## Calculated gap between filled and empty levels and maximum atomic spin moment of point defects in crystals that contain oxygen

Here are 12 point defects in crystals that contain oxygen, each with its gap between filled and empty levels and maximum atomic spin moment as calculated with PBE0 in the unnamed plane-wave code. All structures had been relaxed with PBEsol before these calculations.

| crystal | crystal structure | defect | gap between filled and empty levels (eV) | max. spin moment of an atom (μB) |
|---|---|---|---|---|
| Sc2GaInO6 | R3 | Cd-doped, cell of 40 atoms | 0.00 | 0.14 |
| Mg3Zn2O5 | R-3m | N-doped, cell of 40 atoms | 0.00 | 0.55 |
| SrTiO3 | I4/mcm | Ti vacancy, cell of 39 atoms | 0.00 | 0.47 |
| CeSO | P3m1 | O vacancy (site 2 of 3), cell of 35 atoms | 0.84 | 0.84 |
| SiO2 | P3_221 | Al-doped, cell of 54 atoms | 1.20 | 0.22 |
| V2Mn2O7 | C2/m | F-doped, cell of 33 atoms | 1.27 | 4.00 |
| Li4Co3OF8 | Cm | Co vacancy (site 1 of 3), cell of 47 atoms | 2.17 | 2.66 |
| MgTiGeO5 | Amm2 | Au-doped, cell of 48 atoms | 2.62 | 0.49 |
| SbO2 | C2/c | Ge-doped, cell of 36 atoms | 2.72 | 0.14 |
| ZrSiO4 | Imm2 | 25% Sb, −1.5% biaxial strain in the (110) plane | 2.76 | 0.21 |
| Ba2ZrTiO6 | Fm-3m | V-doped, cell of 40 atoms | 3.29 | 0.72 |
| Y2Sc4O9 | R3 | 11.1% N | 3.33 | 0.66 |

In this set, the maximum atomic spin moment and the gap between filled and empty levels seem to vary independently of each other.